### Results for films that contain ruthenium: surface energy, density of states near the Fermi level and work function

Calculations with PBE in Quantum ESPRESSO gave the surface energy, density of states near the Fermi level and work function of the 15 films that contain ruthenium listed here.

```
crystal	crystal structure	film	surface energy (J/m²)	DOS within 0.2 eV of the Fermi level (states/eV per atom)	work function (eV)
TiRuO4(010)	Cmmm	10.0 Å	0.565	0.463	5.7
Ru2SbP(010)	Pmn2_1	6.5 Å	1.345	0.836	4.3
Al2CuRu(110)	P4/mmm	6.5 Å	1.592	0.431	4.7
RuSi(110)	CsCl type	8.3 Å	1.652	0.432	4.9
Hf2NiRu(110)	Heusler	4.5 Å	1.655	0.784	3.8
ScRu(110)	CsCl type	9.1 Å	1.862	1.002	4.0
Al2NiRu(110)	P4/mmm	8.5 Å	1.918	0.546	4.8
NiRu(101)	P4/mmm	8.5 Å	2.031	1.497	5.1
Pt4Ru(110)	I4/mmm	3.9 Å	2.043	1.508	5.6
Ta2NbRu3(110)	P4/mmm	4.3 Å	2.279	1.177	4.3
MnRuP2(010)	Pmc2_1	6.1 Å	2.286	0.831	4.3
TaNbRu2(110)	P4/mmm	8.7 Å	2.373	1.014	4.6
CoRu(10-10)	P-3m1	9.2 Å	2.403	1.174	4.7
Fe2Ru(100)	Fmmm	5.7 Å	2.478	1.112	4.2
RuMo(11-20)	R-3m	5.5 Å	2.521	1.336	4.3
```

Pt4Ru(110) had the highest density of states near the Fermi level in the table (1.508 states/eV per atom), and Al2CuRu(110) had the lowest density of states near the Fermi level (0.431 states/eV per atom). As a tendency, the density of states near the Fermi level was higher for crystals with a higher surface energy. Fe2Ru(100) was an exception when compared with Pt4Ru(110). Its surface energy was higher, 2.478 J/m² against 2.043 J/m², and yet its density of states near the Fermi level was lower, 1.112 states/eV per atom against 1.508 states/eV per atom.